### A table of substitution energy and change in volume per atom for silicon-doped crystals

The table lists the substitution energy and change in volume per atom of 10 silicon-doped crystals. All values were calculated with PET-OMat-S in UPET 0.3.1.

\begin{tabular}{lrrrr}
\hline
crystal & crystal structure & defect & substitution energy (eV) & change in volume (\%) \\
\hline
Ba2TaBiO6 & R-3 & Si-doped, cell of 40 atoms & -2.03 & -0.34 \\
Al5GaAs6 & P3m1 & Si-doped, cell of 48 atoms & 1.03 & -0.13 \\
Al3Cu & C2/m & Si-doped, cell of 36 atoms & 0.46 & -0.29 \\
GaAlAs2 & R3m & Si-doped, cell of 28 atoms & 1.27 & -0.23 \\
TiAlCo2 & Heusler & Si-doped, cell of 32 atoms & -0.33 & -0.42 \\
NaSnSb & P6\_3mc & Si-doped, cell of 24 atoms & 0.96 & -2.25 \\
Al2CuRu & P4/mmm & Si-doped, cell of 32 atoms & 0.67 & -0.34 \\
C & diamond & Si-doped, cell of 54 atoms & 4.28 & 2.95 \\
AlBN2 & P3m1 & Si-doped, −2\% biaxial strain in the (0001) plane, cell of 32 atoms & 0.49 & -0.40 \\
AlGaIn2O6 & P-6m2 & Si-doped, cell of 40 atoms & 1.72 & 0.04 \\
\hline
\end{tabular}

The substitution energy mostly goes up with the change in volume per atom. Si-doped Ba2TaBiO6 and Si-doped NaSnSb go against this. Si-doped Ba2TaBiO6 has the larger change in volume per atom (−0.34 % against −2.25 %), yet its substitution energy is lower (−2.03 eV against 0.96 eV). Si-doped C has the highest substitution energy in the table, at 4.28 eV. Si-doped Ba2TaBiO6 has the lowest substitution energy, at −2.03 eV.

Each defect is neutral, and any atom that is added or removed comes from or goes to the pure element.